The table holds the maximum gap near the Fermi level and outward shift of the neighbours of 13 phosphorus vacancies. All values are my own calculations with PBE, run in VASP 6.6.1.

| crystal | crystal structure | defect | max. gap near the Fermi level (eV) | mean outward shift of neighbours (Å) |
|---|---|---|---|---|
| OsP2 | Pnnm | P vacancy, cell of 23 atoms | 0.5 | 0.17 |
| GaInP2 | R3m | P vacancy (next to 3 Ga and 1 In), +1.5% biaxial strain in the (0001) plane, cell of 27 atoms | 1.0 | -0.02 |
| Li2ZnCdP2 | R3m | P vacancy (next to 1 Cd, 4 Li and 3 Zn), cell of 23 atoms | 0.2 | -0.07 |
| Al4InAs2P3 | Cm | P vacancy (site 3 of 3), cell of 29 atoms | 0.5 | -0.13 |
| BaCd2P2 | P-3m1 | P vacancy, cell of 29 atoms | 0.8 | -0.13 |
| InP | wurtzite | P vacancy, cell of 35 atoms | 0.5 | -0.15 |
| AlGaInP3 | P3m1 | P vacancy (next to 3 Al and 1 Ga), cell of 35 atoms | 0.5 | -0.16 |
| GaAlP2 | P3m1 | P vacancy (next to 3 Al and 1 Ga), cell of 35 atoms | 0.9 | -0.17 |
| Ga5InP6 | Cm | P vacancy (site 5 of 6), cell of 23 atoms | 0.4 | -0.17 |
| LaZnPO | Pmmn | P vacancy, +0.5% biaxial strain in the (100) plane, cell of 31 atoms | 0.7 | -0.17 |
| GaP | R-3m | P vacancy, cell of 27 atoms | 0.5 | -0.19 |
| AlIn2As2P | Cm | P vacancy, cell of 35 atoms | 0.6 | -0.20 |
| Al2PN | Cm | P vacancy, −2.25% biaxial strain in the (10-10) plane, cell of 31 atoms | 0.2 | -0.23 |

Of all entries, the P vacancy in OsP2 comes out with the largest outward shift of the neighbours (0.17 Å), while the P vacancy in Al2PN has the smallest (-0.23 Å). As far as I can tell, the outward shift of the neighbours and the maximum gap near the Fermi level vary independently in this table.